Using VASP 6.6.1 and AM05, we calculated the band gaps for 11 crystals that contain germanium, and the table shows the results. The structures themselves were not relaxed in these calculations. That step had been done earlier with PBEsol. The mean atomic mass is not a calculated result. It follows directly from each crystal's formula.

\begin{tabular}{lrr}
\hline
crystal & mean atomic mass (u) & band gap (eV) \\
\hline
W2SiGe (P-6m2) & 117.1 & 0.00 \\
Si8GeSn (P1) & 41.6 & 0.48 \\
Si4Ge (C2) & 37.0 & 0.49 \\
Mn3Co2IrGe6 (Cmmm) & 75.9 & 0.00 \\
SiGe3 (R3m) & 61.5 & 0.34 \\
CoAgGe2 (Pmn2\_1) & 78.0 & 0.00 \\
SiGe (wurtzite) & 50.4 & 0.42 \\
Si2GeSnC4 (Pm) & 36.9 & 0.90 \\
NiPdGe2 (Pmn2\_1) & 77.6 & 0.00 \\
SiGeO4 (I4\_1md) & 27.5 & 3.10 \\
PdPtGe2 (Pmc2\_1) & 111.7 & 0.00 \\
\hline
\end{tabular}

A larger band gap mostly comes with a lower mean atomic mass. Averaged over the 7 crystals that contain silicon, the band gap is 0.82 eV. Averaged over all the others, it is 0.00 eV.